The table below lists the transverse speed of sound, Young's modulus, mean nearest-neighbour distance and Poisson's ratio of 15 crystals of space group P-6. All values were calculated with MACE-MPA-0 in MACE.

```
crystal,transverse speed of sound (km/s),Young's modulus (GPa),mean nearest-neighbour distance (Å),Poisson's ratio
Ta2NbN3,2.864,273.2,2.07,0.3742
TaNb4VN6,3.120,225.5,2.07,0.3587
Hf3Rh3Si2Ge,2.732,217.3,2.59,0.3089
Hf3Rh3SiGe2,2.608,203.7,2.58,0.3125
Ti3Co3SiGe2,3.270,190.4,2.42,0.3243
Co3Pd3Si2Ge,2.791,184.1,2.38,0.3252
TiTaWN3,2.346,181.5,2.06,0.3961
HfMoCN,2.384,165.2,2.09,0.3856
Zr6FeTeS,2.668,133.0,2.69,0.3190
Co6SiGeSn,2.315,122.2,2.32,0.3683
Ni6AsP2,2.318,116.5,2.30,0.3885
Y3Al3Ni2Pd,2.585,95.5,2.72,0.2979
Ni6As2P,1.692,66.1,2.29,0.4305
Pt6SiGe2,1.159,62.2,2.49,0.4455
LaYBr3Cl3,1.844,36.3,2.93,0.2656
```

Crystals with a larger mean nearest-neighbour distance mostly have a lower Poisson's ratio, though this is a tendency and not a strict rule. Compare Pt6SiGe2 with TaNb4VN6. Although Pt6SiGe2 has the larger mean nearest-neighbour distance (2.49 Å versus 2.07 Å), its Poisson's ratio of 0.4455 is higher than the 0.3587 of TaNb4VN6. Of all the crystals listed, LaYBr3Cl3 has the largest mean nearest-neighbour distance, at 2.93 Å. The smallest value belongs to TiTaWN3, at 2.06 Å.